## Results for the mean nearest-neighbour distance, band gap and effective electron mass of crystals that contain chlorine

We calculated the mean nearest-neighbour distance, band gap and effective electron mass of 21 crystals that contain chlorine with rev-vdW-DF2, using CP2K 2026.2, and collected the results in the table below.

| crystal | mean nearest-neighbour distance (Å) | band gap (eV) | electron mass (mₑ) |
|---|---|---|---|
| Rb2Sr2I3Cl3 (Pmmm) | 3.1831 | 3.340 | 0.38 |
| CsSrBr2Cl (Pm) | 3.1026 | 4.209 | 0.37 |
| CsSrBrCl2 (P4mm) | 3.0585 | 4.498 | 0.39 |
| SrCaBr3Cl (R3m) | 3.0282 | 4.071 | 0.31 |
| SrCaBr2Cl2 (R3m) | 3.0085 | 4.343 | 0.33 |
| CsRbTlSbCl6 (F-43m) | 2.9696 | 1.347 | 0.25 |
| SrCaBrCl3 (R3m) | 2.9488 | 4.623 | 0.35 |
| SrBrCl (Cmmm) | 2.9395 | 4.587 | 0.39 |
| Cs2Ca2BrCl5 (Cmmm) | 2.9353 | 4.963 | 0.37 |
| KNaCl2 (P-3m1) | 2.9253 | 4.860 | 0.42 |
| SrCaCl4 (R-3m) | 2.9215 | 4.947 | 0.37 |
| InCl (I4/mmm) | 2.8990 | 1.572 | 0.42 |
| Rb2Ca2BrCl5 (Cmmm) | 2.8941 | 4.532 | 0.40 |
| K2Ca2BrCl5 (Cmmm) | 2.8367 | 4.287 | 0.44 |
| CaBrCl (Cmmm) | 2.7815 | 4.655 | 0.59 |
| CsAg2Cl3 (Cmcm) | 2.7436 | 2.227 | 0.43 |
| SrClF (P4/nmm) | 2.6934 | 5.919 | 0.55 |
| CsLi2Cl3 (Cmcm) | 2.5333 | 5.379 | 0.43 |
| Ga2PCl (P-6m2) | 2.4870 | 0.652 | 0.64 |
| Hf2SeSCl4 (P4/mmm) | 2.4735 | 0.797 | 0.55 |
| HfCl4 (P2/c) | 2.3753 | 3.844 | 2.30 |

A larger mean nearest-neighbour distance was, as a rule, accompanied by a smaller effective electron mass. Against this tendency, the mean nearest-neighbour distance of Rb2Sr2I3Cl3 (3.1831 Å) exceeded that of CsRbTlSbCl6 (2.9696 Å), while the effective electron mass of Rb2Sr2I3Cl3, at 0.38 mₑ, was larger than that of CsRbTlSbCl6, at 0.25 mₑ. In the series K2Ca2BrCl5 2.8367 Å, Rb2Ca2BrCl5 2.8941 Å, Cs2Ca2BrCl5 2.9353 Å, where only one element changed down its group, the mean nearest-neighbour distance grew with each step. Calculations of this kind did not establish whether all of these crystals can be made, and some exist only on paper.